## Calculated maximum gap near the Fermi level and outward shift of the neighbours of point defects in crystals that contain tin

The following 12 point defects in crystals that contain tin are listed with their maximum gap near the Fermi level and outward shift of the neighbours, as calculated with rev-vdW-DF2 in the program VASP.

```
crystal     crystal structure                                               defect  max. gap near the Fermi level (eV)  mean outward shift of neighbours (Å)
SnBi4Te7                P-3m1    Te-on-Bi antisite (site 2 of 2), cell of 36 atoms                               0.224                                 −0.03
GeSn3Se4S4              P-3m1  Sn vacancy (next to 3 S and 3 Se), cell of 35 atoms                               0.284                                 −0.24
MgSnTeS                   R3m                   S-on-Te antisite, cell of 28 atoms                               0.330                                 −0.12
GeSnTeS                   R3m                  Ge-on-Sn antisite, cell of 28 atoms                               0.421                                 −0.16
SnPb4Te2S3                R3m           Pb vacancy (site 1 of 4), cell of 29 atoms                               0.426                                  0.03
SnSeS                  P6_3mc                         Sn vacancy, cell of 23 atoms                               0.471                                 −0.04
Sn2SeS3                    Cm           Se vacancy (site 2 of 2), cell of 23 atoms                               0.525                                  0.01
SnPbO2                   P4mm                         Sn vacancy, cell of 31 atoms                               0.872                                  0.24
SnBr2                    Pnma                         Sn vacancy, cell of 23 atoms                               1.097                                  0.00
HfSnS4                  P-3m1                   S-on-Hf antisite, cell of 24 atoms                               1.113                                 −0.03
GeSnO2                 P4/nmm                         Sn vacancy, cell of 31 atoms                               1.215                                  0.18
SnICl                    Pnma                         Sn vacancy, cell of 23 atoms                               1.407                                  0.05
```

There is a tendency for a larger outward shift of the neighbours to go with a larger maximum gap near the Fermi level. One counterexample is the Pb vacancy in SnPb4Te2S3, whose outward shift of the neighbours of 0.03 Å is larger than that of the S-on-Hf antisite in HfSnS4 (−0.03 Å), although its maximum gap near the Fermi level, 0.426 eV, is smaller than the 1.113 eV of the S-on-Hf antisite in HfSnS4. The Te-on-Bi antisite in SnBi4Te7 and the Ge-on-Sn antisite in GeSnTeS also go against the trend. The Te-on-Bi antisite in SnBi4Te7 has the larger outward shift of the neighbours of the two, −0.03 Å against −0.16 Å, and still its maximum gap near the Fermi level is smaller, with 0.224 eV for the Te-on-Bi antisite in SnBi4Te7 and 0.421 eV for the Ge-on-Sn antisite in GeSnTeS. The maximum gap near the Fermi level ranges from 0.224 eV for the Te-on-Bi antisite in SnBi4Te7 to 1.407 eV for the Sn vacancy in SnICl. On average, the maximum gap near the Fermi level is 0.350 eV for the 4 crystals that contain tellurium and 0.873 eV for the rest.